## Mean nearest-neighbour distance and density computed for crystals that contain germanium

Calculations with LDA in SIESTA gave the mean nearest-neighbour distance and density of the 12 crystals that contain germanium listed here. The column of mean atomic masses was obtained from the formulas, not from the calculations. Some of these crystals exist only on paper, and calculations of this kind did not show whether all of them can be made.

```
crystal	mean nearest-neighbour distance (Å)	density (g/cm³)	mean atomic mass (u)
GeO2 (Pa-3)	1.9222	6.680	34.9
VGe2Sb (P3m1)	2.5575	6.021	79.5
Ge2SnSe3 (P4/mmm)	2.8065	5.938	83.5
CoGe (P6_3/mmc)	2.2726	7.088	65.8
CoNiSiGe (P4mm)	2.3340	7.828	54.6
PtRu3SiGe3 (Pm)	2.4544	10.715	93.0
Mg4ZrGeO8 (I-4)	1.8825	3.671	27.8
Sc2GeTe4 (I-4m2)	2.8664	5.781	96.1
SrGeSe3 (cubic perovskite)	2.7230	5.184	79.4
Si4Ge3C (P-43m)	2.1363	3.996	42.8
Zn2GeSnP4 (I-4)	2.3534	4.470	55.7
GeSn3C2 (P3m1)	2.2584	6.404	75.5
```

No crystal in the table exceeded Sc2GeTe4 in mean nearest-neighbour distance, which came to 2.8664 Å, and none fell below Mg4ZrGeO8, at 1.8825 Å. The crystals with the larger mean nearest-neighbour distance generally also had the higher mean atomic mass. Compared with GeSn3C2, CoNiSiGe had a larger mean nearest-neighbour distance, 2.3340 Å against 2.2584 Å, but a lower mean atomic mass, 54.6 u against 75.5 u, contrary to the tendency.